## A table of crystals that contain nickel and their density of states near the Fermi level, volume per atom and formation energy

The table below lists the density of states near the Fermi level, volume per atom and formation energy of 8 crystals that contain nickel. All values were calculated with PBEsol in VASP.

```
crystal,DOS within 0.2 eV of the Fermi level (states/eV per atom),volume per atom (Å³),formation energy (eV/atom)
In3NiCu (P3m1),0.22,18.0,-0.1052
NiAg2Sn (Pm),0.44,16.3,0.0073
GaNi2Sb (Pmn2_1),0.31,14.8,-0.2935
HfNi2Si (Pmma),0.54,13.2,-0.6413
Ni2Mo (Immm),0.71,11.9,-0.1065
Ni3Cu4 (C2/m),0.81,10.9,0.0217
FeCo4Ni3 (P-4m2),0.86,10.5,-0.0203
FeCo8Ni (P3m1),0.95,10.4,0.0185
```

The volume per atom runs from 10.4 Å³ for FeCo8Ni up to 18.0 Å³ for In3NiCu. The density of states near the Fermi level and the volume per atom tend to move in opposite directions: where the density of states near the Fermi level is higher, the volume per atom is mostly smaller. The trend is not followed by NiAg2Sn and GaNi2Sb. The density of states near the Fermi level of NiAg2Sn is higher (0.44 states/eV per atom, against 0.31 states/eV per atom for GaNi2Sb), while the volume per atom of NiAg2Sn, at 16.3 Å³, is larger than the 14.8 Å³ of GaNi2Sb.